Calculated density of states near the Fermi level and mean nearest-neighbour distance of crystals that contain tantalum

For 16 crystals that contain tantalum, density of states near the Fermi level and mean nearest-neighbour distance were computed with GPAW at the PBEsol level and are collected below. The formula alone determines the mean atomic mass listed in the table.

| crystal | structure | DOS within 0.2 eV of the Fermi level (states/eV per atom) | mean nearest-neighbour distance (Å) | mean atomic mass (u) |
|---|---|---|---|---|
| TaSO | Pmn2_1 | 0.5 | 2.1053 | 76.34 |
| TaWC2 | C2/m | 0.3 | 2.1545 | 97.20 |
| TaPb2BiO6 | P4/mmm | 0.2 | 2.2235 | 90.03 |
| Hf2Ta3C5 | R-3m | 0.3 | 2.2445 | 95.99 |
| Zr2TaC3 | I4/mmm | 0.2 | 2.2505 | 66.57 |
| TiTaNbSi3 | I4mm | 0.6 | 2.5247 | 67.66 |
| TiTa2VSi4 | Pmm2 | 0.5 | 2.5843 | 71.63 |
| ZrTa2Ge3 | P-3m1 | 0.5 | 2.6189 | 111.84 |
| TaCuTe3 | Amm2 | 0.6 | 2.6413 | 125.46 |
| TaInAs | C2 | 0.5 | 2.6630 | 123.56 |
| TaGa3 | I4/mmm | 0.2 | 2.6813 | 97.53 |
| TaAl4W | Cmmm | 0.8 | 2.7237 | 78.79 |
| TaRh3 | Cu3Au type | 0.5 | 2.7259 | 122.42 |
| TiTaW6 | Pmmm | 0.5 | 2.7304 | 166.48 |
| TaPd2 | Immm | 0.6 | 2.7633 | 131.26 |
| TaPbTe3 | P6_3/mmc | 0.6 | 2.9280 | 154.19 |

Where the mean nearest-neighbour distance is larger, the mean atomic mass is usually higher too. Compared with TaWC2, TiTa2VSi4 has a larger mean nearest-neighbour distance (2.5843 Å versus 2.1545 Å) and yet a lower mean atomic mass (71.63 u versus 97.20 u). We find the smallest mean nearest-neighbour distance for TaSO, 2.1053 Å, and the largest for TaPbTe3, 2.9280 Å.